Table of minimum optical phonon frequency, density and mean nearest-neighbour distance: crystals of space group P4/mmm that contain titanium

The minimum optical phonon frequency, density and mean nearest-neighbour distance of 9 crystals of space group P4/mmm that contain titanium were computed with UPET 0.3.1, using PET-OMAD-S, and are shown in the following table. The mean atomic mass in the table is not a result of the calculations. It follows directly from the formula.

\begin{tabular}{lrrrr}
\hline
crystal & min. optical phonon at Γ (cm⁻¹) & mean atomic mass (u) & density (g/cm³) & mean nearest-neighbour distance (Å) \\
\hline
Ti2Al2RhRu3 & 89.13 & 69.48 & 8.41 & 2.5730 \\
HfTi3 & 101.32 & 80.52 & 7.47 & 2.8655 \\
TiTaMo2 & 113.84 & 105.18 & 11.03 & 2.7350 \\
TiAlW2 & 116.54 & 110.63 & 11.94 & 2.6828 \\
TiAl6W & 128.27 & 49.20 & 5.40 & 2.6782 \\
HfTiCN & 219.78 & 63.09 & 9.75 & 2.1960 \\
TiTaC2 & 227.89 & 63.21 & 10.06 & 2.1798 \\
TiNbC2 & 248.56 & 41.20 & 6.52 & 2.1851 \\
TiVC2 & 278.76 & 30.71 & 5.50 & 2.0967 \\
\hline
\end{tabular}

Crystals with a larger mean nearest-neighbour distance mostly have a lower minimum optical phonon frequency. The tendency does not hold for TiTaMo2 and Ti2Al2RhRu3. With 2.7350 Å against 2.5730 Å, TiTaMo2 has the larger mean nearest-neighbour distance, but with 113.84 cm⁻¹ against 89.13 cm⁻¹, its minimum optical phonon frequency is higher.